Volume per atom, density and formation energy for a set of crystals of three elements

Using r2SCAN in GPAW, we obtained the volume per atom, density and formation energy of 8 crystals of three elements. The table shows them. Unlike the other columns, the mean atomic mass needs no calculation. The formula gives it.

| crystal | volume per atom (Å³) | density (g/cm³) | formation energy (eV/atom) | mean atomic mass (u) |
|---|---|---|---|---|
| BaSrPb6 (Fm-3m) | 32.29 | 9.44 | -0.4573 | 183.5 |
| SiPbAs2 (I-42d) | 25.20 | 6.34 | -0.0175 | 96.3 |
| Si3GeSn3 (Cm) | 26.27 | 4.63 | 0.1110 | 73.3 |
| VCu3Se4 (P-43m) | 21.93 | 5.28 | -0.5781 | 69.7 |
| ZrMoC2 (P4/mmm) | 11.55 | 7.59 | -0.4461 | 52.8 |
| ZnGa2S4 (I-4) | 21.00 | 3.76 | -0.9109 | 47.6 |
| TiVB2 (C2/m) | 9.78 | 5.11 | -0.8685 | 30.1 |
| MgCuO2 (R3m) | 11.61 | 4.28 | -1.6039 | 30.0 |

In most cases, a higher mean atomic mass goes with a higher density. Si3GeSn3 and ZrMoC2 go against this trend. The mean atomic mass of Si3GeSn3 is higher (73.3 u against 52.8 u). Yet its density is lower: 4.63 g/cm³ against 7.59 g/cm³. Si3GeSn3 has heavier atoms than ZrMoC2, yet a lower density. Its volume per atom of 26.27 Å³, against 11.55 Å³ for ZrMoC2, accounts for this. BaSrPb6 has the highest density, 9.44 g/cm³. ZnGa2S4 has the lowest density, 3.76 g/cm³.